### Fermi velocity, density of states near the Fermi level and mean nearest-neighbour distance of crystals that contain gold

For 7 crystals that contain gold, the Fermi velocity, density of states near the Fermi level and mean nearest-neighbour distance were computed at the r2SCAN+SOC level with the unnamed code. The results are collected in the table. The mean atomic mass given in the table is derived from the formula, not from the calculations.

```
crystal   structure  mean Fermi velocity (×10⁵ m/s)  DOS within 0.2 eV of the Fermi level (states/eV per atom)  mean nearest-neighbour distance (Å)  mean atomic mass (u)
CuAu         P4/mmm                          10.680                                                      0.306                                 2.69                130.26
AuPdSn2       P-3m1                          10.015                                                      0.335                                 2.77                135.20
LiZnAuSn      F-43m                          10.522                                                      0.219                                 2.82                 97.00
AuSn      NiAs type                          11.334                                                      0.318                                 2.83                157.84
Au3Pd        I4/mmm                           9.344                                                      0.315                                 2.85                174.33
InAuSn2       P-3m1                           9.252                                                      0.326                                 2.88                137.30
InAuTe2        R-3m                           7.132                                                      0.521                                 2.96                141.75
```

The mean nearest-neighbour distance is mostly smaller where the Fermi velocity is higher. This tendency is not followed by AuSn and AuPdSn2. Although AuSn has the higher Fermi velocity (11.334 ×10⁵ m/s against 10.015 ×10⁵ m/s), its mean nearest-neighbour distance is larger (2.83 Å against 2.77 Å). Among the crystals listed, InAuTe2 has the largest mean nearest-neighbour distance, at 2.96 Å, and CuAu the smallest, at 2.69 Å.